## Crystals of three elements, calculated Young's modulus and bulk modulus

This page collects calculated Young's modulus and bulk modulus for 8 crystals of three elements. The calculations were carried out in UPET at the PET-OMat-S level.

\begin{tabular}{lrr}
\hline
crystal & Young's modulus (GPa) & bulk modulus (GPa) \\
\hline
Hf4TlSn2 (Cmmm) & 132 & 103.8 \\
VSi4C5 (P3m1) & 315 & 202.8 \\
VPdSi2 (Pmc2\_1) & 166 & 148.5 \\
WMoGe (R3m) & 168 & 161.5 \\
GePb2C (Cm) & 29 & 39.5 \\
HfVO4 (I4\_1md) & 254 & 209.9 \\
V3CdN (Pm-3m) & 139 & 180.3 \\
In2Ag3Au3 (P-6m2) & 57 & 88.8 \\
\hline
\end{tabular}

Among the listed crystals, the bulk modulus is highest for HfVO4, at 209.9 GPa, and lowest for GePb2C, at 39.5 GPa. When the crystals are compared by bulk modulus, those with the higher values are mostly found to have a higher Young's modulus too. HfVO4 and VSi4C5 go against this. Although the bulk modulus of HfVO4 (209.9 GPa) is higher than that of VSi4C5 (202.8 GPa), a lower Young's modulus is obtained for HfVO4: 254 GPa against 315 GPa. Averaged over the 4 crystals that contain vanadium, the bulk modulus is 185.4 GPa. For the remaining crystals, the average is 98.4 GPa.